## Status of the estimated Vickers hardness and bulk modulus calculations for crystals that contain tin

Below are the estimated Vickers hardness and bulk modulus for 18 crystals that contain tin. I obtained every value from r2SCAN calculations run in the unnamed plane-wave code.

| crystal | estimated Vickers hardness (GPa) | bulk modulus (GPa) |
|---|---|---|
| SiSn (zinc blende) | 6.34 | 63 |
| Ge2SnN4 (I-42d) | 12.14 | 163 |
| Si2GeSn (P31m) | 7.65 | 73 |
| Si3SnC4 (P-43m) | 24.12 | 201 |
| GeSn5N8 (I-4) | 7.80 | 104 |
| Ge2SnN4 (P2_1/m) | 9.17 | 171 |
| SiSn7 (P3m1) | 4.09 | 46 |
| Ge11Sn (P3m1) | 7.27 | 66 |
| Si5Ge6Sn (C2) | 8.75 | 78 |
| GeSn2C (P-4m2) | 7.04 | 80 |
| GeSn (wurtzite) | 5.46 | 55 |
| Si9Ge2Sn (Fmm2) | 6.98 | 79 |
| SiSn (R-3m) | 4.25 | 56 |
| Si3Ge4Sn (P-43m) | 8.20 | 75 |
| Sn3N4 (P6_3/m) | 5.79 | 126 |
| GeSn (zinc blende) | 5.46 | 55 |
| SiGe6Sn5 (P31m) | 5.86 | 58 |
| SiSn (P2_1) | 6.28 | 54 |

On the whole, a higher bulk modulus is mostly found in the crystals whose estimated Vickers hardness is higher. The trend fails for Si2GeSn and Sn3N4. Si2GeSn leads in estimated Vickers hardness, 7.65 GPa to 5.79 GPa, and yet its bulk modulus of 73 GPa is lower than the 126 GPa of Sn3N4. Although Sn3N4 (5.79 GPa) and SiGe6Sn5 (5.86 GPa) are nearly equal in estimated Vickers hardness, they differ clearly in bulk modulus, with 126 GPa and 58 GPa respectively. Among the crystals that contain nitrogen, 4 in all, the bulk modulus averages 141 GPa, against 74 GPa for the others. Si3SnC4 comes out with the highest bulk modulus in the table, 201 GPa, while the lowest bulk modulus, 46 GPa, belongs to SiSn7.